# Calculated values of density, mean nearest-neighbour distance and formation energy across crystals that contain rhodium

For 13 crystals that contain rhodium, we report the density, mean nearest-neighbour distance and formation energy as obtained from calculations with MACE-MPA-0, run in MACE. Unlike the other columns, the mean atomic mass is not calculated in these runs. It is derived from the formula alone.

```
crystal      structure  mean atomic mass (u)  density (g/cm³)  mean nearest-neighbour distance (Å)  formation energy (eV/atom)
LiRhO2            R-3m                  35.5              6.0                               2.1157                       −1.33
ScRhTe    half-Heusler                  91.8              7.3                               2.7264                       −1.06
LaRh2As2        P4/nmm                  98.9              8.7                               2.6386                       −0.99
Rh3Sn2S2          R-3m                  87.2              8.1                               2.4618                       −0.51
In3Rh2           P-3m1                 110.1              9.2                               2.7478                       −0.39
NiRh2Sn        Heusler                  95.8             10.8                               2.6753                       −0.27
Al7Rh             Pmmm                  36.5              3.9                               2.6932                       −0.25
RhBi2           P2_1/c                 173.6             11.4                               2.7353                       −0.22
PtRh            P4/mmm                 149.0             16.7                               2.7578                       −0.02
RhRu             P-3m1                 102.0             12.1                               2.6464                        0.00
RhRu5             Pmm2                 101.4             12.1                               2.6573                        0.00
Rh3Ru       Cu3Au type                 102.5             12.1                               2.7113                        0.04
Cu3RhN           Pm-3m                  61.5              8.8                               2.0923                        0.31
```

Of all entries, PtRh has the largest mean nearest-neighbour distance, at 2.7578 Å, while Cu3RhN has the smallest mean nearest-neighbour distance, at 2.0923 Å. A higher mean atomic mass mostly goes together with a larger mean nearest-neighbour distance in this set, with some exceptions. An example that runs the other way is LaRh2As2, whose mean atomic mass of 98.9 u is higher than the 36.5 u of Al7Rh, while its mean nearest-neighbour distance, 2.6386 Å, is smaller than the 2.6932 Å found for Al7Rh.